The table lists the elastic constant C33, bulk modulus, elastic constant C13 and mean nearest-neighbour distance of 20 crystals of space group R3m. All values were calculated with MACE-MPA-0+D3(BJ) in MACE.

```
crystal      C33 (GPa)  bulk modulus (GPa)  C13 (GPa)  mean nearest-neighbour distance (Å)
YSc2Al2N5          423               210.7      95.56                               2.1723
ZnSiN2             401               178.2      87.65                               1.7807
ZnGeN2             306               153.0      75.71                               1.8876
Zn2Be3Cd2S7        172                78.4      50.49                               2.2033
CaZnO2             170                96.6      67.13                               2.0507
Al4SbAsP2          151                86.5      55.84                               2.4021
Al2Ga3As4P         149                82.5      48.62                               2.4266
BeSnAs2            136                70.5      38.27                               2.3729
Li2Mg2CO           135                92.0      55.70                               2.1460
AlGa2In2Sb5         95                50.1      29.62                               2.6995
CdPbSeS             91                61.6      48.82                               2.8256
ZnHgTeSe            86                45.9      31.61                               2.6140
MgCd4Te2Se3         66                41.9      29.13                               2.6890
Sb3AsTe4Se2         49                40.4      30.04                               2.9143
Sb3AsTe5S           46                41.5      33.05                               2.9197
Bi2Sb2Te5Se         45                37.6      28.49                               3.0407
WS2                 44                59.7      10.04                               2.4091
GaInTe2             38                26.6      10.77                               2.6727
GaTlTeSe            38                27.6      12.44                               2.6563
Ga2In2Te3S          34                25.0      11.39                               2.6337
```

- Crystals with a higher elastic constant C33 mostly have a higher bulk modulus as well. This is a tendency, not a strict rule.
- Zn2Be3Cd2S7 is an exception. Its elastic constant C33 is higher than that of Li2Mg2CO (172 GPa against 135 GPa). Yet its bulk modulus, 78.4 GPa, is lower than that of Li2Mg2CO, 92.0 GPa.
- MgCd4Te2Se3 and WS2 also go against the tendency. MgCd4Te2Se3 has the higher elastic constant C33 (66 GPa against 44 GPa). Yet its bulk modulus is lower than that of WS2: 41.9 GPa against 59.7 GPa.
- Of all entries, the bulk modulus of YSc2Al2N5 is highest (210.7 GPa). That of Ga2In2Te3S is lowest (25.0 GPa).